**Outward shift of the neighbours, maximum shift of a host atom and defect formation energy of point defects in crystals that contain vanadium**

Using the unnamed code with r2SCAN, the outward shift of the neighbours, maximum shift of a host atom and defect formation energy were calculated for 15 point defects in crystals that contain vanadium, and the results are collected in the table below.

| crystal | crystal structure | defect | mean outward shift of neighbours (Å) | max. shift of a host atom (Å) | defect formation energy (eV) |
|---|---|---|---|---|---|
| Ca2VO3 | C2/m | Ca vacancy, cell of 47 atoms | 0.150 | 0.18 | 3.210 |
| TiVRuC | P-3m1 | C vacancy (next to 6 V), cell of 31 atoms | 0.061 | 0.08 | 2.121 |
| VCoNiSi3 | R3m | V vacancy (4-fold site), cell of 35 atoms | 0.080 | 0.13 | 1.836 |
| V2Mo8Si3Ge3 | C2 | Mo vacancy (13-fold site), cell of 31 atoms | −0.029 | 0.24 | 1.643 |
| V2AlC | P6_3/mmc | Al-on-V antisite, cell of 32 atoms | 0.031 | 0.04 | 1.512 |
| Ti3VSi4 | Pmmm | Si-on-V antisite, cell of 32 atoms | 0.031 | 0.21 | 1.188 |
| V6WN7 | R-3 | N vacancy (next to 6 V), cell of 27 atoms | −0.145 | 0.19 | 0.886 |
| V3Al2WC2 | P3m1 | V-on-Al antisite (next to 6 Al, 3 V and 3 W), cell of 32 atoms | 0.001 | 0.02 | 0.714 |
| V5P3N | P6_3/mcm | V vacancy (8-fold site), cell of 35 atoms | −0.076 | 0.10 | 0.567 |
| ZrVC2 | P4/mmm | C vacancy (next to 2 V and 4 Zr), +1.5% biaxial strain in the (001) plane, cell of 31 atoms | 0.082 | 0.20 | 0.509 |
| MgVO2 | C2/m | V vacancy, cell of 31 atoms | 0.090 | 0.12 | 0.473 |
| ZrV2 | cubic Laves | Zr-on-V antisite, cell of 24 atoms | 0.172 | 0.18 | 0.268 |
| Ta2VB6 | R-3m | Ta-on-V antisite, cell of 36 atoms | 0.029 | 0.03 | 0.163 |
| Ti2TaVSi4 | Pmm2 | Ta-on-V antisite, cell of 32 atoms | 0.067 | 0.14 | 0.069 |
| V5Mo | P-3m1 | V-on-Mo antisite, cell of 36 atoms | −0.011 | 0.05 | −0.016 |

Comparing the defect formation energy with the maximum shift of a host atom does not show a clear pattern in this table.